### Table of change in volume per atom and substitution energy for point defects in crystals that contain hydrogen

Calculations with MACE-MPA-0 in MACE gave change in volume per atom and substitution energy for 9 point defects in crystals that contain hydrogen, as tabulated below.

```
crystal   crystal structure                      defect  change in volume (%)  substitution energy (eV)
YbH2                   Pnma  Lu-doped, cell of 48 atoms                 0.123                     -0.05
BaH2                   Pnma  La-doped, cell of 24 atoms                -2.435                      0.20
SrGa2H2               P-3m1  Ta-doped, cell of 40 atoms                -1.863                      4.67
LaNdH6                 R-3m   Y-doped, cell of 32 atoms                -1.300                     -0.03
BaNaPdH3           P6_3/mmc  Sr-doped, cell of 36 atoms                 2.085                     -0.80
CaH2                   Pnma   Y-doped, cell of 24 atoms                -0.623                      0.11
CsRbH2               P4/mmm   K-doped, cell of 32 atoms                -2.093                      0.12
RbH               rock salt  Ba-doped, cell of 54 atoms                -0.728                     -0.65
RbNaH2O2                 Pm  Cs-doped, cell of 36 atoms                 3.298                      0.03
```

Change in volume per atom generally runs against substitution energy: crystals whose substitution energy is higher mostly have a smaller change in volume per atom. Compare Cs-doped RbNaH2O2 and Ba-doped RbH: Cs-doped RbNaH2O2 has the higher substitution energy (0.03 eV, -0.65 eV), yet its change in volume per atom of 3.298 % is larger than that of Ba-doped RbH, -0.728 %.

The same deviation appears for Y-doped CaH2 and Y-doped LaNdH6. With 0.11 eV against -0.03 eV, the substitution energy of Y-doped CaH2 is higher. Its change in volume per atom, -0.623 %, is nevertheless larger than that of Y-doped LaNdH6, -1.300 %. Values of change in volume per atom range from -2.435 % for La-doped BaH2 to 3.298 % for Cs-doped RbNaH2O2. Only neutral defects are considered. The atoms involved are exchanged with the pure elements.